Calculations with PET-MAD-S 1.6 in UPET provided the Debye temperature, elastic constant C12, elastic constant C13 and elastic constant C44 of 12 crystals that contain zirconium, which are summarized in the table below.

```
crystal      structure  elastic Debye temperature (K)  C12 (GPa)  C13 (GPa)  C44 (GPa)
Zr3NbB8         P6/mmm                         834.86      14.53        119     225.55
Zr10AlGaPb6      P-31m                         294.65      52.18         48      53.74
ZrTiC2        I4_1/amd                         767.90      89.44         98     147.75
Zr4VC5            R-3m                         708.94     120.68        110     170.39
ZrMoSiC            R3m                         515.62     124.19        131     106.64
Zr2HfAl2N5        R-3m                         636.47     136.84        109     137.78
ZrHfSi2         P4/mmm                         311.84     158.53         27      13.45
Zr2SN2        P6_3/mmc                         439.25     158.62         90      52.31
Zr2Mo3N5         P-6m2                         597.23     170.88        116      99.96
ZrHfGe2O8          I-4                         566.01     177.42        138      79.67
Zr2W3N5          P-6m2                         523.43     178.32        122     134.87
ZrMoC2          P4/mmm                         595.56     257.73        110     102.54
```

At the upper end of the Debye temperature column stands Zr3NbB8 with 834.86 K. At the lower end stands Zr10AlGaPb6 with 294.65 K. There is a general tendency for the Debye temperature to be higher in crystals whose elastic constant C44 is higher. Against this trend, Zr2W3N5 has a higher elastic constant C44 than Zr2Mo3N5 (134.87 GPa versus 99.96 GPa), and still the Debye temperature of Zr2W3N5 is lower: 523.43 K against 597.23 K.